Calculated band gaps of crystals that contain potassium

This page collects calculated band gaps for 15 crystals that contain potassium. The calculations used HSE06@PBE as implemented in GPAW 26.7.0. Structures come from an earlier relaxation with PBE. The column for mean atomic mass is taken from the formula of each crystal rather than calculated.

```
crystal          structure  band gap (eV)  mean atomic mass (u)
RbKAu6S4                Cm           2.10                   120
KYSn2O6             P4/mmm           2.77                    46
KNbSO2                P4mm           3.10                    39
K5AuSb2               R-3m           1.35                    79
KNaLa2Sn4O12          Pmm2           2.82                    50
RbK5S6                Amm2           2.53                    39
K2NaAlF6             Fm-3m           9.08                    24
K2PtI6               Fm-3m           1.12                   115
K4HgP2                R-3m           1.52                    60
K2NaAlP2              Ibam           2.22                    32
K2PtF6               P-3m1           4.68                    43
K2TaNbO6             P-31c           5.80                    45
K3SbTe4                R3c           1.05                    94
K2SnBr6              Fm-3m           2.21                    75
KNaO          half-Heusler           3.10                    26
```

The mean atomic mass mostly runs against the band gap. A crystal whose band gap is larger usually has a lower mean atomic mass. K2TaNbO6 and K2NaAlP2 break the pattern. K2TaNbO6 has the larger band gap, 5.80 eV to 2.22 eV, but its mean atomic mass is higher, 45 u to 32 u.

RbKAu6S4 and K5AuSb2 form a further exception. RbKAu6S4's band gap is larger, at 2.10 eV against 1.35 eV, and still its mean atomic mass is higher: 120 u against 79 u for K5AuSb2. Across the table the band gap ranges from 1.05 eV for K3SbTe4 to 9.08 eV for K2NaAlF6. Similar band gaps do not imply similar mean atomic masses: K2NaAlP2 and K2SnBr6 have band gaps of 2.22 eV and 2.21 eV but mean atomic masses of 32 u and 75 u.